# Calculated values of change in volume per atom and density of states near the Fermi level for point defects in crystals that contain osmium

Listed below are 7 point defects in crystals that contain osmium. For each, the change in volume per atom and density of states near the Fermi level were obtained by calculation with PBE in the unnamed plane-wave code.

```
crystal	crystal structure	defect	change in volume (%)	DOS within 0.4 eV of the Fermi level (states/eV per atom)
HfOs2	P6_3/mmc	Ta-doped, cell of 36 atoms	-0.39	0.9
Os	hcp	Co-doped, cell of 36 atoms	-0.62	0.6
Ti2MnOs	Heusler	Co-doped, cell of 32 atoms	-0.23	0.6
OsO3	ReO3 type	N-doped, cell of 32 atoms	0.10	0.4
LaOs4As12	Im-3	Zn-doped, cell of 34 atoms	0.47	0.3
ZrOs	CsCl type	6.25% Co	-0.33	0.3
Al13Os4	C2/m	7.69% Sn	2.55	0.2
```

Crystals with a higher density of states near the Fermi level tend to have a smaller change in volume per atom. Of N-doped OsO3 and ZrOs with 6.25% Co, it is N-doped OsO3 that has the higher density of states near the Fermi level (0.4 states/eV per atom, against 0.3 states/eV per atom for ZrOs with 6.25% Co). Its change in volume per atom, however, is larger: 0.10 % against -0.33 %. The highest density of states near the Fermi level in the table belongs to Ta-doped HfOs2, with 0.9 states/eV per atom, and the lowest to Al13Os4 with 7.69% Sn, with 0.2 states/eV per atom.